# Crystals that contain indium: elastic constant C12 and elastic constant C11

For 9 crystals that contain indium, the elastic constant C12 and elastic constant C11 were calculated with GFN1-xTB in tblite. The values are given below. The mean atomic mass is not a calculated result. It follows from the formula.

```
crystal      structure  C12 (GPa)  mean atomic mass (u)  C11 (GPa)
AlGa2In2P5       I-4m2      36.59                    55     120.06
Al2GaIn2P5         R3m      48.78                    51     116.20
In4AsP3           P3m1      50.84                    78      93.89
Ga5InAs6            R3      42.73                    76      98.79
Ga3InAs4         P-43m      49.57                    78      83.81
Al3Ga4InAs8        R3m      46.49                    67      97.21
Al4InP5            R3m      47.08                    38     117.43
In4P3N           P-43m      55.25                    71      91.64
In4BiAsP2          R3m      43.95                   101      78.21
```

As a rule, the mean atomic mass falls as the elastic constant C11 rises in this table. Against the tendency, the mean atomic mass of AlGa2In2P5 is higher than that of Al2GaIn2P5 (55 u against 51 u), although AlGa2In2P5 has the higher elastic constant C11 (120.06 GPa against 116.20 GPa). The elastic constant C11 ranges from 78.21 GPa for In4BiAsP2 to 120.06 GPa for AlGa2In2P5. Split by whether they contain aluminium, the crystals give mean elastic constants C11 of 112.72 GPa (4 crystals) and 89.27 GPa (the rest).